Films that contain barium: band gap, electron affinity and ionisation energy

I ran PBE0@PBE calculations in GPAW 26.7.0 for 8 films that contain barium, and the table collects the resulting band gap, electron affinity and ionisation energy. All structures were first relaxed with PBE, and the calculations start from those.

| crystal | crystal structure | film | band gap (eV) | electron affinity (eV) | ionisation energy (eV) |
|---|---|---|---|---|---|
| BaCl2(111) | fluorite | 8.5 Å | 7.31 | 1.17 | 8.480 |
| Ba4In2Te2S5(100) | P4/mbm | 4.2 Å | 3.24 | 2.29 | 5.534 |
| BaMg2P2(11-20) | P-3m1 | 8.8 Å | 2.85 | 2.01 | 4.864 |
| BaSrS2(001) | – | 12 Å, Ba at the surface | 3.92 | 0.95 | 4.866 |
| BaBrCl(100) | P4/nmm | 9.9 Å | 6.60 | 1.43 | 8.023 |
| BaHgO2(11-20) | R-3m | 8.4 Å | 4.38 | 1.49 | 5.877 |
| BaSeS(010) | Cc | 7.4 Å | 2.73 | 2.08 | 4.811 |
| BaLaGaO4(100) | I4mm | 6.0 Å | 3.24 | 2.15 | 5.392 |

The largest electron affinity in the table belongs to Ba4In2Te2S5(100), at 2.29 eV, and the smallest to BaSrS2(001), at 0.95 eV. The band gap and the electron affinity largely move against each other: the larger the one, the smaller the other, as a rule. Ba4In2Te2S5(100) and BaSeS(010) break the pattern. With 3.24 eV, Ba4In2Te2S5(100) has the larger band gap (against 2.73 eV for BaSeS(010)), while its electron affinity of 2.29 eV is larger than the 2.08 eV of BaSeS(010). I found another exception in BaBrCl(100) and BaSrS2(001). Although BaBrCl(100) has the larger band gap of the two, 6.60 eV versus 3.92 eV, its electron affinity is larger: 1.43 eV against 0.95 eV for BaSrS2(001).